We calculated the formation energy, mean nearest-neighbour distance and density of 13 crystals of two elements at the PET-MAD-S 1.6+D3(BJ) level with UPET. The values are listed in the table below.

| crystal | structure | formation energy (eV/atom) | mean nearest-neighbour distance (Å) | density (g/cm³) |
|---|---|---|---|---|
| HfS2 | P2_1/m | -1.85 | 2.5553 | 6.85 |
| GaSe | P6_3mc | -0.69 | 2.4477 | 5.06 |
| AuCl | I4_1/amd | -0.30 | 2.3124 | 7.93 |
| CaC2 | C2/c | -0.19 | 1.6896 | 2.20 |
| ZrS2 | P4_2/nmc | -1.67 | 2.5157 | 4.14 |
| PbI2 | CdI2 type | -1.00 | 3.2391 | 5.98 |
| BiI3 | R-3 | -0.80 | 3.0794 | 5.79 |
| Al4C3 | R-3m | -0.24 | 1.9575 | 3.00 |
| GaAs | wurtzite | -0.43 | 2.4421 | 5.35 |
| NaCl | rock salt | -2.18 | 2.7756 | 2.27 |
| Sn3N4 | I-43d | 0.15 | 2.0518 | 6.62 |
| GaSb | wurtzite | -0.20 | 2.6422 | 5.59 |
| LaBr3 | P6_3/m | -2.53 | 3.1027 | 5.10 |

The formation energy and the mean nearest-neighbour distance are inversely correlated in this set: a higher formation energy is mostly accompanied by a smaller mean nearest-neighbour distance. PbI2 and NaCl depart from this trend: PbI2 has the higher formation energy (-1.00 eV/atom against -2.18 eV/atom), yet its mean nearest-neighbour distance is larger (3.2391 Å against 2.7756 Å). Sn3N4 shows the highest formation energy of all entries, 0.15 eV/atom. At the other end of the range lies LaBr3, with -2.53 eV/atom.